# The mean nearest-neighbour distance and density of crystals that contain cobalt

The table below lists the mean nearest-neighbour distance and density of 6 crystals that contain cobalt, all calculated with PBE in Quantum ESPRESSO.

| crystal | mean nearest-neighbour distance (Å) | density (g/cm³) |
|---|---|---|
| Co7Ir3 (P3m1) | 2.5199 | 13.34 |
| TaAlCoNi (P4mm) | 2.5194 | 10.37 |
| TiCoCu2 (P4mm) | 2.4836 | 7.69 |
| Co3NiSi8 (R-3m) | 2.3020 | 4.94 |
| CoP3 (Im-3) | 2.2227 | 4.38 |
| MnCo6O8 (R-3m) | 2.0049 | 6.03 |

A larger mean nearest-neighbour distance mostly goes with a higher density here, although the trend is not strict. Not every crystal fits, though. Co3NiSi8 has a larger mean nearest-neighbour distance than MnCo6O8 (2.3020 Å against 2.0049 Å), yet a lower density (4.94 g/cm³ against 6.03 g/cm³). No crystal here goes above the mean nearest-neighbour distance of Co7Ir3, which is 2.5199 Å, or below that of MnCo6O8, which is 2.0049 Å.

With PBE, volumes are usually a bit larger than the measured values, and the densities correspondingly a bit too low.